The table lists the transverse speed of sound, longitudinal speed of sound, formation energy and bulk modulus of 9 crystals that contain vanadium, calculated with MACE-MPA-0 in MACE. Whether every one of these crystals can actually be made is not settled by such calculations. Some exist only on paper.

```
crystal        structure  transverse speed of sound (km/s)  longitudinal speed of sound (km/s)  formation energy (eV/atom)  bulk modulus (GPa)
Ta3Nb3V2N8          P3m1                               3.5                                 6.9                      -1.013              321.69
TaVB4               Pmma                               5.2                                 8.3                      -0.696              297.62
TiVCN               P3m1                               5.1                                 9.1                      -0.988              275.19
ZrVB4               Immm                               6.1                                 9.6                      -0.768              235.43
V3MnAl2B4             Cm                               5.3                                 9.2                      -0.614              235.34
V3Mo                Cmcm                               2.3                                 6.0                      -0.072              211.79
V12GaSi3            Fm-3                               3.3                                 6.3                      -0.399              149.70
Ti3V3Si2Ge         P-62m                               3.8                                 6.8                      -0.572              144.37
VMoSi       half-Heusler                               1.9                                 5.4                       0.301              141.15
```

A higher bulk modulus tends to go with a lower formation energy. V3Mo and Ti3V3Si2Ge are an exception. With 211.79 GPa against 144.37 GPa, V3Mo has the higher bulk modulus, yet its formation energy of -0.072 eV/atom is higher than the -0.572 eV/atom of Ti3V3Si2Ge. Of the crystals, 3 contain silicon. Their mean formation energy is -0.223 eV/atom, against -0.692 eV/atom for the others.